## Results for crystals that contain caesium: band gaps

The table below lists the band gaps of 6 crystals that contain caesium, as calculated with WC in Quantum ESPRESSO. The geometries entering the workflow had already been relaxed using PBE, not the method of the property calculations. Unlike the other columns, the mean atomic mass comes from the formula of each crystal rather than from the calculations.

| crystal | mean atomic mass (u) | band gap (eV) |
|---|---|---|
| Cs2GePbCl6 (P4/mmm) | 75.84 | 1.32 |
| CsTlAs2F12 (P-1) | 44.69 | 4.79 |
| CsRbSnCl6 (F-43m) | 61.09 | 2.53 |
| Cs2Au2Br5Cl (Fmm2) | 109.47 | 0.79 |
| CsRbZrCl6 (F-43m) | 58.03 | 3.62 |
| Cs2Sn2I3Br3 (Pmmm) | 112.37 | 0.32 |

If the table is sorted by band gap, the crystals appear in exactly the opposite sequence to the one given by mean atomic mass. The largest band gap in this set belongs to CsTlAs2F12 (4.79 eV), and the smallest band gap belongs to Cs2Sn2I3Br3 (0.32 eV). Calculations with WC usually give band gaps that are smaller than the measured ones.